**Crystals that contain sodium: band gap and volume per atom**

This table contains 10 crystals that contain sodium and their band gap and volume per atom, each calculated with PBE in Quantum ESPRESSO 7.5.

| crystal | structure | band gap (eV) | volume per atom (Å³) |
|---|---|---|---|
| Na2Pb2I3Cl3 | P-4m2 | 1.99 | 42.749 |
| Na2LiSbI6 | P4/m | 0.23 | 39.912 |
| NaLaTi2Se6 | Amm2 | 0.00 | 25.750 |
| NaAgBrCl | R3m | 2.20 | 24.490 |
| Na2NbAuO4 | P-6m2 | 0.00 | 15.511 |
| Na2CuSbO4 | P-6m2 | 0.00 | 14.343 |
| Na2TaNbO6 | C2 | 3.88 | 13.998 |
| Na2VPtO4 | C2/m | 0.00 | 13.786 |
| NaLaRu2O6 | I-42m | 0.00 | 11.946 |
| NaLiNb2O4 | P-3m1 | 1.54 | 10.422 |

No consistent relation between the band gap and the volume per atom is apparent here. Crystals that contain niobium, 3 in number, average a band gap of 1.81 eV. The rest average 0.63 eV.